This table holds calculated density of states near the Fermi level and work function for 10 films that contain aluminium. The method is vdW-DF-cx, and the program is SIESTA. Structures were relaxed beforehand with PBEsol.

<table>
<tr><th>crystal</th><th>crystal structure</th><th>film</th><th>DOS within 0.2 eV of the Fermi level (states/eV per atom)</th><th>work function (eV)</th></tr>
<tr><td>Al4RuMo(010)</td><td>Cmmm</td><td>12.7 Å</td><td>0.6</td><td>3.68</td></tr>
<tr><td>LaAl3Au(100)</td><td>I4mm</td><td>4.4 Å</td><td>0.6</td><td>3.84</td></tr>
<tr><td>AlCu(11-20)</td><td>WC type</td><td>6.9 Å</td><td>0.3</td><td>4.07</td></tr>
<tr><td>Al2Ni(100)</td><td>Immm</td><td>4.7 Å</td><td>0.4</td><td>4.28</td></tr>
<tr><td>Al2Cu(101)</td><td>I4/mcm</td><td>3.8 Å</td><td>0.5</td><td>4.32</td></tr>
<tr><td>Mn3Al3Ir2(0001)</td><td>–</td><td>8 Å, Al at the surface</td><td>0.9</td><td>4.59</td></tr>
<tr><td>MnAlFe2(110)</td><td>Heusler</td><td>7.9 Å</td><td>1.3</td><td>4.67</td></tr>
<tr><td>Al2RhRu(110)</td><td>–</td><td>10 Å, Al at the surface</td><td>0.6</td><td>4.69</td></tr>
<tr><td>Al2NiRu(110)</td><td>P4/mmm</td><td>8.4 Å</td><td>0.5</td><td>4.71</td></tr>
<tr><td>Al6Rh5Ru5Si4(110)</td><td>–</td><td>10 Å, Si at the surface</td><td>0.4</td><td>4.93</td></tr>
</table>

Work function ranges from 3.68 eV for Al4RuMo(010) to 4.93 eV for Al6Rh5Ru5Si4(110). In this table, work function and density of states near the Fermi level show no clear relation.